## Computed distance to the site's neighbours, change in volume per atom and maximum atomic spin moment for point defects in crystals that contain titanium

This table covers 8 point defects in crystals that contain titanium. The distance to the site's neighbours, change in volume per atom and maximum atomic spin moment shown for each were computed with PBE+D3(BJ), and the runs were done in VASP 6.6.1.

```json
[
  {"crystal": "TiSn2Se6", "crystal structure": "P-3m1", "defect": "12.5% In", "mean distance to neighbours (Å)": 2.731, "change in volume (%)": 0.35, "max. spin moment of an atom (μB)": 0.1},
  {"crystal": "TiBr3", "crystal structure": "P6_3/mcm", "defect": "Sn-doped, cell of 24 atoms", "mean distance to neighbours (Å)": 2.902, "change in volume (%)": 9.08, "max. spin moment of an atom (μB)": 0.1},
  {"crystal": "TiWTe2S2", "crystal structure": "P-6m2", "defect": "As-doped, cell of 24 atoms", "mean distance to neighbours (Å)": 2.654, "change in volume (%)": -1.40, "max. spin moment of an atom (μB)": 0.2},
  {"crystal": "TiVS4", "crystal structure": "P-3m1", "defect": "Al-doped, −2.4% biaxial strain in the (0001) plane, cell of 24 atoms", "mean distance to neighbours (Å)": 2.346, "change in volume (%)": 0.51, "max. spin moment of an atom (μB)": 0.2},
  {"crystal": "TiMoTe2S2", "crystal structure": "P-6m2", "defect": "25% Nb", "mean distance to neighbours (Å)": 2.756, "change in volume (%)": 0.70, "max. spin moment of an atom (μB)": 0.2},
  {"crystal": "Hf2TiSe3S3", "crystal structure": "P3m1", "defect": "Cl-doped, cell of 36 atoms", "mean distance to neighbours (Å)": 2.587, "change in volume (%)": 0.06, "max. spin moment of an atom (μB)": 0.3},
  {"crystal": "TiBr4", "crystal structure": "C2/c", "defect": "12.5% S", "mean distance to neighbours (Å)": 2.186, "change in volume (%)": -2.21, "max. spin moment of an atom (μB)": 0.3},
  {"crystal": "ZrTiS4", "crystal structure": "P-3m1", "defect": "V-doped, cell of 24 atoms", "mean distance to neighbours (Å)": 2.404, "change in volume (%)": -1.39, "max. spin moment of an atom (μB)": 1.0}
]
```

Of all the crystals listed, Sn-doped TiBr3 has the largest change in volume per atom (9.08 %) and TiBr4 with 12.5% S the smallest (-2.21 %). There is a tendency for the change in volume per atom and the distance to the site's neighbours to rise together, so a larger change in volume per atom usually comes with a larger distance to the site's neighbours. The trend does not hold for Al-doped TiVS4 and As-doped TiWTe2S2. With 0.51 % against -1.40 %, Al-doped TiVS4 has the larger change in volume per atom, and still its distance to the site's neighbours, at 2.346 Å, is smaller than that of As-doped TiWTe2S2, at 2.654 Å.